The table lists the longitudinal speed of sound, formation energy, elastic constant C13 and shear modulus of 17 crystals of three elements, calculated with PBEsol in the unnamed plane-wave code.

<table>
<tr><th>crystal</th><th>structure</th><th>longitudinal speed of sound (km/s)</th><th>formation energy (eV/atom)</th><th>C13 (GPa)</th><th>shear modulus (GPa)</th></tr>
<tr><td>GaTlTe2</td><td>I4/mcm</td><td>2.607</td><td>-0.3298</td><td>17.6</td><td>16.47</td></tr>
<tr><td>GeSn4Te5</td><td>I4</td><td>3.504</td><td>-0.2439</td><td>-0.4</td><td>27.38</td></tr>
<tr><td>ThSbSe</td><td>P4/nmm</td><td>3.902</td><td>-1.3017</td><td>49.7</td><td>40.26</td></tr>
<tr><td>Y2ZnPt</td><td>P4/mmm</td><td>4.028</td><td>-0.7793</td><td>61.9</td><td>39.25</td></tr>
<tr><td>Zr4AgAu</td><td>P4/mmm</td><td>4.467</td><td>-0.2802</td><td>113.4</td><td>43.45</td></tr>
<tr><td>HfWSi</td><td>I4mm</td><td>4.740</td><td>-0.2618</td><td>129.8</td><td>80.45</td></tr>
<tr><td>Hf2InN</td><td>P6_3/mmc</td><td>4.827</td><td>-1.1336</td><td>106.6</td><td>96.69</td></tr>
<tr><td>Ta2CuRu</td><td>P4mm</td><td>4.979</td><td>-0.1089</td><td>192.2</td><td>92.01</td></tr>
<tr><td>TiTaGe</td><td>P-62m</td><td>5.352</td><td>-0.5369</td><td>141.8</td><td>87.86</td></tr>
<tr><td>Ta3NbC2</td><td>P3m1</td><td>5.751</td><td>-0.6384</td><td>144.5</td><td>134.66</td></tr>
<tr><td>AlIn5N6</td><td>P3m1</td><td>5.831</td><td>-0.1805</td><td>94.0</td><td>57.85</td></tr>
<tr><td>TaNbC</td><td>P-3m1</td><td>5.939</td><td>-0.6091</td><td>138.1</td><td>115.51</td></tr>
<tr><td>MgZnO2</td><td>P3m1</td><td>6.635</td><td>-2.0627</td><td>98.2</td><td>43.11</td></tr>
<tr><td>Ca2Ni2O5</td><td>P4/mmm</td><td>6.750</td><td>-1.7731</td><td>83.5</td><td>45.05</td></tr>
<tr><td>TaV2N3</td><td>R32</td><td>8.419</td><td>-1.3347</td><td>149.0</td><td>253.98</td></tr>
<tr><td>MoSi2C3</td><td>P3m1</td><td>9.132</td><td>0.1070</td><td>107.0</td><td>125.32</td></tr>
<tr><td>Sc5AlN6</td><td>P-3m1</td><td>9.945</td><td>-1.9153</td><td>99.1</td><td>159.12</td></tr>
</table>

Ta2CuRu has the highest elastic constant C13 in the table, 192.2 GPa, and GeSn4Te5 the lowest, -0.4 GPa. As a rule, the elastic constant C13 is higher for the crystals whose shear modulus is higher. Compare Sc5AlN6 and TiTaGe. The shear modulus is 159.12 GPa for Sc5AlN6 and 87.86 GPa for TiTaGe, and the elastic constant C13 is 99.1 GPa for Sc5AlN6 and 141.8 GPa for TiTaGe. The crystal with the higher shear modulus thus has the lower elastic constant C13, against the tendency. Hf2InN also runs against the tendency. Its shear modulus is higher than that of HfWSi (96.69 GPa against 80.45 GPa), yet its elastic constant C13 is lower than that of HfWSi (106.6 GPa against 129.8 GPa). The 5 crystals that contain tantalum have a mean elastic constant C13 of 153.1 GPa. The others average 80.0 GPa.